Nitrogen vacancies: outward shift of the neighbours and maximum shift of a host atom

This table contains 10 nitrogen vacancies. Their outward shift of the neighbours and maximum shift of a host atom were not taken from experiment but calculated with PET-OMat-S in UPET.

| crystal | crystal structure | defect | mean outward shift of neighbours (Å) | max. shift of a host atom (Å) |
|---|---|---|---|---|
| Nb4CN3 | Fmm2 | N vacancy (site 2 of 2), cell of 23 atoms | 0.021 | 0.025 |
| AlGa4InN6 | P3m1 | N vacancy (site 4 of 6), cell of 35 atoms | -0.018 | 0.026 |
| ZrHf5N6 | P-6m2 | N vacancy (site 2 of 3), cell of 47 atoms | 0.028 | 0.048 |
| Zr2AlN | P6_3/mmc | N vacancy, cell of 31 atoms | 0.047 | 0.050 |
| Hf2CN | R-3m | N vacancy, cell of 27 atoms | 0.059 | 0.062 |
| Al4PN3 | P3m1 | N vacancy (site 1 of 3), cell of 31 atoms | -0.003 | 0.064 |
| ScAlN2 | C2/m | N vacancy (next to 4 Al and 2 Sc), cell of 31 atoms | 0.041 | 0.104 |
| Ti5CN4 | C2/m | N vacancy (site 1 of 2), cell of 29 atoms | 0.081 | 0.108 |
| Ge2SiN4 | Imma | N vacancy (next to 2 Ge and 2 Si), cell of 27 atoms | 0.061 | 0.163 |
| Sc4AlInN6 | C2/m | N vacancy (site 1 of 2), cell of 47 atoms | 0.051 | 0.385 |

At the upper end of the range of maximum shift of a host atom lies the N vacancy in Sc4AlInN6 with 0.385 Å. At the lower end lies the N vacancy in Nb4CN3 with 0.025 Å. For most crystals in the table, a larger outward shift of the neighbours is accompanied by a larger maximum shift of a host atom. An exception to this tendency is the N vacancy in ZrHf5N6: its outward shift of the neighbours is larger than that of the N vacancy in Al4PN3 (0.028 Å against -0.003 Å), yet its maximum shift of a host atom is smaller (0.048 Å against 0.064 Å). A further exception is found for the N vacancy in Hf2CN and the N vacancy in ScAlN2: the outward shift of the neighbours of the N vacancy in Hf2CN is larger (0.059 Å against 0.041 Å), yet its maximum shift of a host atom is smaller (0.062 Å against 0.104 Å).